The table lists the mean nearest-neighbour distance and surface energy of 13 films with (100) faces. All values were calculated with PET-OMat-S in UPET 0.3.1.

<table>
<tr><th>crystal</th><th>crystal structure</th><th>film</th><th>mean nearest-neighbour distance (Å)</th><th>surface energy (J/m²)</th></tr>
<tr><td>Au9HgSn2(100)</td><td>C2</td><td>8.7 Å</td><td>2.810</td><td>0.4</td></tr>
<tr><td>Ga3AsP2(100)</td><td>I-4m2</td><td>3.9 Å</td><td>2.330</td><td>0.5</td></tr>
<tr><td>InAu3(100)</td><td>Pmmn</td><td>7.2 Å</td><td>2.933</td><td>0.5</td></tr>
<tr><td>Al3In(100)</td><td>I4/mmm</td><td>6.3 Å</td><td>2.945</td><td>0.6</td></tr>
<tr><td>Ga5AsP3N(100)</td><td>Imm2</td><td>7.5 Å</td><td>2.249</td><td>0.6</td></tr>
<tr><td>Sc2GaN3(100)</td><td>Cmc2_1</td><td>5.4 Å</td><td>2.009</td><td>1.4</td></tr>
<tr><td>AlIn2N3(100)</td><td>Cmc2_1</td><td>15.3 Å</td><td>1.987</td><td>1.4</td></tr>
<tr><td>TaSiAs(100)</td><td>P4/nmm</td><td>10.4 Å</td><td>2.598</td><td>1.9</td></tr>
<tr><td>HfNi2Si2(100)</td><td>I4/mmm</td><td>7.5 Å</td><td>2.346</td><td>2.1</td></tr>
<tr><td>RuB2(100)</td><td>Pmmn</td><td>5.7 Å</td><td>1.850</td><td>2.3</td></tr>
<tr><td>FeNi3(100)</td><td>I4/mmm</td><td>3.5 Å</td><td>2.413</td><td>2.4</td></tr>
<tr><td>Ta2W(100)</td><td>Fmmm</td><td>6.4 Å</td><td>2.640</td><td>3.0</td></tr>
<tr><td>WMo(100)</td><td>Cmmm</td><td>6.3 Å</td><td>2.609</td><td>3.5</td></tr>
</table>

WMo(100) has the highest surface energy in the table, 3.5 J/m². The lowest surface energy belongs to Au9HgSn2(100), with 0.4 J/m². Compare the mean nearest-neighbour distance with the surface energy. No clear pattern appears. The mean nearest-neighbour distance of TaSiAs(100) is 2.598 Å, close to the 2.609 Å of WMo(100). The surface energy, however, is 1.9 J/m² for TaSiAs(100) and 3.5 J/m² for WMo(100).